Crystals that contain aluminium: maximum atomic spin moments

The following table covers 7 crystals that contain aluminium. Their maximum atomic spin moments are not measured values but results of PBE+rVV10L calculations that I carried out with VASP. The geometry of each crystal comes from a prior relaxation with PBE. Unlike the other columns, the mean atomic mass was not calculated but derived from the formula of each crystal. Not all of these crystals are necessarily possible to make, and calculations of this kind do not settle the question. Some exist only on paper.

\begin{tabular}{lrrr}
\hline
crystal & structure & max. spin moment of an atom (μB) & mean atomic mass (u) \\
\hline
AlFeCo2 & Heusler & 2.75 & 50.17 \\
AlGaCo2Ag2O6 & Pmm2 & 2.54 & 43.86 \\
AlCoAgO3 & Imm2 & 2.50 & 40.30 \\
La2AlFeO6 & P4/mmm & 2.10 & 45.66 \\
MnAl9CdMo & P-6m2 & 1.29 & 42.18 \\
AlFe & CsCl type & 0.74 & 41.41 \\
La2AlRuO6 & P4/mmm & 0.59 & 50.19 \\
\hline
\end{tabular}

The maximum atomic spin moment does not follow the mean atomic mass in any evident way here. Although the mean atomic mass is almost equal for AlFeCo2 (50.17 u) and La2AlRuO6 (50.19 u), the maximum atomic spin moment is 2.75 μB for AlFeCo2 and 0.59 μB for La2AlRuO6.

The 3 crystals that contain cobalt have a mean maximum atomic spin moment of 2.60 μB, and the others one of 1.18 μB. The maximum atomic spin moment ranges from 0.59 μB for La2AlRuO6 to 2.75 μB for AlFeCo2.